### Point defects in crystals that contain aluminium: distance to the site's neighbours, density of states near the Fermi level and change in volume per atom

The table lists distance to the site's neighbours, density of states near the Fermi level and change in volume per atom for 18 point defects in crystals that contain aluminium, calculated at the r2SCAN level with the unnamed code.

| crystal | crystal structure | defect | mean distance to neighbours (Å) | DOS within 0.4 eV of the Fermi level (states/eV per atom) | change in volume (%) |
|---|---|---|---|---|---|
| ThAlRh | P-62m | 16.7% Zn | 2.8154 | 0.6 | -0.3 |
| AlRu | CsCl type | Sb-doped, cell of 32 atoms | 2.7836 | 0.6 | 2.1 |
| Al3NiCuPt | R3m | Sn-doped, cell of 24 atoms | 2.7596 | 0.5 | 1.8 |
| Nb2AlMo2C3 | P6_3/mmc | 6.25% W | 2.0786 | 0.4 | 0.0 |
| Ti2AlN | P6_3/mmc | Ga-doped, cell of 32 atoms | 2.8943 | 0.4 | -0.2 |
| Ti3NbAl2N2 | P3m1 | Sn-doped, cell of 32 atoms | 2.5795 | 0.4 | 1.9 |
| Sc2AlSi2 | P4/mbm | Ge-doped, cell of 30 atoms | 2.6592 | 0.4 | 0.1 |
| AlCo2Si2 | P-3m1 | Fe-doped, cell of 45 atoms | 2.4441 | 0.4 | 0.1 |
| Al6CoCu2Ir3 | Amm2 | 16.7% Ru | 2.7196 | 0.3 | -0.2 |
| Ti6AlSiC4 | P-6m2 | B-doped, cell of 48 atoms | 2.1767 | 0.3 | 0.6 |
| Al4Cu15 | P4/mmm | 25% Zn | 2.5705 | 0.3 | -0.3 |
| Al2Cu | I4/mcm | 6.25% Sb | 3.0045 | 0.3 | 2.9 |
| Ta4AlC3 | P6_3/mmc | 25% Hg | 3.0786 | 0.3 | 1.0 |
| Al6NiPt3 | P3m1 | 16.7% Hg | 2.6428 | 0.3 | 4.9 |
| Zn3Al2Pt3 | Pm | Si-doped, cell of 32 atoms | 2.7314 | 0.3 | 0.0 |
| TaAlCo2 | Heusler | Zr-doped, cell of 32 atoms | 2.6246 | 0.2 | 0.8 |
| Al5Mo | P6_322 | 25% Mn | 2.7279 | 0.2 | -1.7 |
| Al3Ir | P6_3/mmc | 25% Co | 2.6136 | 0.2 | -2.2 |

Extremes of distance to the site's neighbours: Ta4AlC3 with 25% Hg at 3.0786 Å and Nb2AlMo2C3 with 6.25% W at 2.0786 Å. Here the density of states near the Fermi level does not follow the distance to the site's neighbours in any evident way.

The 3 crystals that contain silicon have a mean distance to the site's neighbours of 2.4267 Å, against 2.7083 Å for the rest. Sn-doped Al3NiCuPt and Al5Mo with 25% Mn have nearly the same distance to the site's neighbours (2.7596 Å and 2.7279 Å) but clearly different densities of states near the Fermi level (0.5 states/eV per atom and 0.2 states/eV per atom).